### Crystals that contain nitrogen: Young's modulus, elastic constant C12 and Poisson's ratio

The data set covers 12 crystals that contain nitrogen. Their Young's modulus, elastic constant C12 and Poisson's ratio are computed values, from MACE-MPA-0 calculations run in MACE.

\begin{tabular}{lrrrr}
\hline
crystal & structure & Young's modulus (GPa) & C12 (GPa) & Poisson's ratio \\
\hline
NbMo7N8 & P3m1 & 398 & 245.1 & 0.319 \\
Al3In3As2N4 & P3m1 & 102 & 75.8 & 0.331 \\
Hf3TiN4 & Pm-3m & 353 & 164.1 & 0.290 \\
Ti3Mo2N5 & I4/mmm & 261 & 321.5 & 0.352 \\
BePbN2 & I-42d & 184 & 127.1 & 0.304 \\
ScGa5N6 & R3 & 213 & 105.5 & 0.263 \\
Hf3Cr2N5 & R-3m & 266 & 177.3 & 0.313 \\
YSc3N & Pm-3m & 92 & 48.2 & 0.258 \\
ZrTi2N2O & I4mm & 231 & 194.6 & 0.347 \\
YSc2AlN4 & R-3m & 297 & 121.8 & 0.236 \\
ZrHf2TaN4 & P3m1 & 388 & 171.9 & 0.271 \\
Y2InN3 & P-3m1 & 219 & 93.9 & 0.263 \\
\hline
\end{tabular}

In most cases, the entries with a higher elastic constant C12 are also those with a higher Poisson's ratio. One counter-example is ZrHf2TaN4, whose elastic constant C12 of 171.9 GPa is higher than the 75.8 GPa of Al3In3As2N4. Even so, its Poisson's ratio is lower, at 0.271 compared with 0.331. Of the crystals listed, YSc2AlN4 has the lowest Poisson's ratio (0.236) and Ti3Mo2N5 the highest (0.352).